**Calculated volume per atom and formation energy of crystals that contain antimony**

Listed below are 14 crystals that contain antimony. For each, the volume per atom and formation energy were calculated with MACE-MPA-0+D3(BJ), using MACE.

```
crystal            volume per atom (Å³)  formation energy (eV/atom)
Bi3SbTe6 (Cm)                    33.355                       -0.23
GaInSb2 (R3m)                    31.722                       -0.06
ScBiSb2Te6 (Pm)                  31.576                       -0.42
InSb3Te5Se (Cm)                  30.869                       -0.14
GaIn2Sb2As (Cm)                  30.536                       -0.11
Ga3In3Sb4As2 (Cm)                29.531                       -0.11
Al2Ga3Sb5 (I-4m2)                28.767                       -0.10
Ga3In3Sb4P2 (Cm)                 28.373                       -0.11
BiSb5Se6 (P3m1)                  27.192                       -0.28
LiSbSe2 (P4/nmm)                 23.456                       -0.66
SnSb2O6 (R3)                     15.018                       -1.46
ScPb2SbO6 (Imm2)                 13.723                       -2.10
KNa5Sb2O8 (P2)                   12.886                       -1.89
NaSbO3 (R3c)                     11.594                       -1.82
```

The formation energy and the volume per atom tend to rise together. Where the formation energy is higher, the volume per atom is mostly larger too. Against the trend, the volume per atom of Al2Ga3Sb5 is smaller than that of Bi3SbTe6, at 28.767 Å³ against 33.355 Å³. This holds although the formation energy of Al2Ga3Sb5 is higher, at -0.10 eV/atom against -0.23 eV/atom. Among these crystals, the volume per atom is largest for Bi3SbTe6 (33.355 Å³). It is smallest for NaSbO3 (11.594 Å³). The 4 crystals that contain oxygen have a mean volume per atom of 13.305 Å³. The other crystals have a mean of 29.538 Å³.